Computed lattice parameter a, lattice parameter b and minimum direct gap of selected crystals of space group C222 that contain oxygen

Below are the lattice parameter a, lattice parameter b and minimum direct gap of 6 crystals of space group C222 that contain oxygen. They were calculated, not measured. The method was WC, and the program was SIESTA 5.4.2. The mean atomic mass depends only on the formula. It is not an output of the calculations.

```
crystal  a (Å)  b (Å)  minimum direct gap (eV)  mean atomic mass (u)
HfTi3O8  5.406   9.84                     2.22                    38
Ti2GeO6  5.661   9.70                     3.73                    29
GeC2O6   4.506   8.17                     3.89                    21
Zr3HfO8  5.659  10.63                     3.90                    48
Si2GeO6  5.164   9.01                     4.40                    25
HfSi2O6  5.205   9.81                     5.38                    37
```

Sorted by lattice parameter b, the table starts with GeC2O6 at 8.17 Å. It ends with Zr3HfO8 at 10.63 Å. Sorted by lattice parameter b, the crystals stand in the same order as sorted by mean atomic mass. There is no exception. The 3 crystals that contain germanium have a mean lattice parameter b of 8.96 Å. The others have a mean of 10.09 Å.